Maximum gap near the Fermi level and maximum shift of a host atom across point defects in crystals that contain cadmium

Using VASP with PBE+D3(BJ), we obtained the maximum gap near the Fermi level and maximum shift of a host atom of 6 point defects in crystals that contain cadmium, listed in the table below.

| crystal | crystal structure | defect | max. gap near the Fermi level (eV) | max. shift of a host atom (Å) |
|---|---|---|---|---|
| CdHgI4 | P-4m2 | H interstitial, cell of 25 atoms | 1.403 | 0.283 |
| Cd2I3Cl | R-3m | Cd interstitial, cell of 25 atoms | 0.892 | 0.253 |
| Cd2Hg2I5Cl3 | Pmm2 | I interstitial, cell of 25 atoms | 0.239 | 1.966 |
| ZnCdP2S6 | C2 | P vacancy, cell of 29 atoms | 0.565 | 1.678 |
| CdH2O2 | P-3m1 | Cd interstitial, +1% biaxial strain in the (0001) plane, cell of 46 atoms | 1.341 | 2.115 |
| CdHg3I3Br5 | Pmm2 | Cd-on-Hg antisite (next to 2 Br and 2 I), cell of 24 atoms | 1.275 | 0.053 |

Knowing the maximum gap near the Fermi level of a crystal here says little about its maximum shift of a host atom. The Cd interstitial in CdH2O2 reaches the largest maximum shift of a host atom in the table (2.115 Å), while the Cd-on-Hg antisite in CdHg3I3Br5 has the smallest (0.053 Å).